# Calculated mean nearest-neighbour distance and Drude plasma energy for crystals of two elements

We ran r2SCAN calculations in the unnamed plane-wave code for 14 crystals of two elements. The table shows the resulting mean nearest-neighbour distance and Drude plasma energy.

```
crystal              mean nearest-neighbour distance (Å)  Drude plasma energy (eV)
Ti2Cd (I4/mmm)                                    2.8186                     3.327
SrIr2 (cubic Laves)                               2.8777                     3.454
CuO (P4_2/mmc)                                    1.9327                     3.669
HfH2 (I4/mmm)                                     2.0400                     4.080
AlRu (P3m1)                                       2.5717                     4.156
TaGe (Cmcm)                                       2.5983                     4.226
SrB2 (P6/mmm)                                     2.2475                     4.304
IrB2 (P6_3/mmc)                                   2.0275                     6.061
AgIr (WC type)                                    2.7286                     6.168
W2C (Pnnm)                                        2.1120                     6.386
Al2Ru (P4/mmm)                                    2.5330                     6.533
NbMo (P4/mmm)                                     2.7752                     7.317
InAg3 (Cu3Au type)                                2.9615                     8.566
TaB2 (P6/mmm)                                     1.9999                     9.349
```

The table shows no clear link between mean nearest-neighbour distance and Drude plasma energy. InAg3 has the largest mean nearest-neighbour distance here (2.9615 Å). CuO has the smallest (1.9327 Å). IrB2 has a mean nearest-neighbour distance of 2.0275 Å and TaB2 one of 1.9999 Å. Their Drude plasma energy values, 6.061 eV and 9.349 eV, lie well apart.